## Crystals that contain silicon and their calculated elastic constant C13 and Poisson's ratio

The table below lists the elastic constant C13 and Poisson's ratio of 10 crystals that contain silicon, calculated with PET-OMat-S in UPET. Unlike the other columns, the mean atomic mass is taken from the formula rather than from any calculation.

| crystal | structure | C13 (GPa) | Poisson's ratio | mean atomic mass (u) |
|---|---|---|---|---|
| SiSn | wurtzite | 19 | 0.2299 | 73.4 |
| SiGe | P6_3mc | 27 | 0.2040 | 50.4 |
| WSi4C5 | R3m | 79 | 0.2435 | 35.6 |
| ZrSi2N3 | P-3m1 | 84 | 0.2434 | 31.6 |
| CoNiSi2Ge2 | R3m | 114 | 0.3787 | 53.2 |
| TiFePdSi2 | I-4m2 | 120 | 0.3418 | 53.3 |
| Co2NiPtSi2Ge2 | P4mm | 126 | 0.3500 | 71.6 |
| TaMnSi | P-62m | 141 | 0.2367 | 88.0 |
| CoRuSiGe | P4mm | 144 | 0.3661 | 65.2 |
| Pt6SiGe2 | P-6 | 156 | 0.4410 | 149.3 |

As a rule, though not without exceptions, a higher elastic constant C13 goes together with a higher Poisson's ratio in this table. This does not hold for TaMnSi and CoNiSi2Ge2. Although the elastic constant C13 of TaMnSi is higher (141 GPa compared with 114 GPa), its Poisson's ratio is lower (0.2367 compared with 0.3787). Of the crystals listed, Pt6SiGe2 has the highest elastic constant C13, at 156 GPa, while SiSn has the lowest, at 19 GPa.